These are calculated values, not measured ones: formation energy and lattice parameter a for 6 crystals of space group Pa-3 that contain selenium, computed with rev-vdW-DF2 using VASP.

```
crystal  formation energy (eV/atom)  a (Å)
SiSe2                       −0.0157  6.194
GeSe2                       −0.1041  6.713
MoSe2                       −0.1518  6.255
PdSe2                       −0.2700  6.226
CrSe2                       −0.3842  6.047
MgSe2                       −0.8850  6.465
```

Sorting by lattice parameter a does not put the formation energy in any recognizable order.